## Computed degree of spin polarisation near the Fermi level and net spin moment per atom of crystals that contain carbon

The table below lists the degree of spin polarisation near the Fermi level and net spin moment per atom of 11 crystals that contain carbon. All values were calculated with r2SCAN in GPAW 26.7.0.

```
crystal    structure  degree of spin polarisation (%)  net moment per atom (μB)
HfCrC2          R-3m                               73                      0.47
Co3C            R-3c                               70                      0.96
Fe3C            R-3c                               54                      1.74
ZnCo3C         Pm-3m                               51                      0.92
Fe4AsC2Cl      P-6m2                               36                      0.87
Nb2VCN2         I4mm                               33                      0.31
Nb2CrCN2        Imm2                               23                      0.39
HfCo3C         Pm-3m                               15                      0.66
Mn4AsC2Cl      P-6m2                               11                      1.34
Co3PbC         Pm-3m                                4                      0.63
Nb2CrCN2       P-3m1                                4                      0.48
```

Of the crystals listed, Fe3C has the largest net spin moment per atom, at 1.74 μB, and Nb2VCN2 has the smallest net spin moment per atom, at 0.31 μB. For these crystals the degree of spin polarisation near the Fermi level and the net spin moment per atom appear unrelated, at least in any way that is clear from the table.